Crystals that contain nitrogen and their density and volume per atom

The table below lists the density and volume per atom of 9 crystals that contain nitrogen, as calculated with PBE in VASP. The mean atomic mass is obtained from the formula, not from the computational results.

```
crystal  structure  mean atomic mass (u)  density (g/cm³)  volume per atom (Å³)
MgSnN        P-6m2                  52.3              5.0                 17.53
ScZr3N4      I-43m                  46.8              6.7                 11.67
Y5N          F-43m                  76.4              4.1                 30.80
ZnSi2N       P-3m1                  33.9              4.4                 12.65
LuAl3N4       P3m1                  39.0              5.5                 11.67
GdN      rock salt                  85.6              9.2                 15.47
TaN       I4_1/amd                  97.5             11.0                 14.65
YAl5N6        P31m                  25.7              3.7                 11.66
ScAl2N3      P-3m1                  23.5              4.1                  9.48
```

The volume per atom is largest for Y5N, with 30.80 Å³, and smallest for ScAl2N3, with 9.48 Å³. As a rule, those crystals whose volume per atom is larger also have a mean atomic mass that is higher. Not every crystal fits. MgSnN has a larger volume per atom than TaN (17.53 Å³ against 14.65 Å³), but a lower mean atomic mass (52.3 u against 97.5 u). A mean volume per atom of 10.94 Å³ is found for the 3 entries that contain aluminium, against 17.13 Å³ for the rest of the table.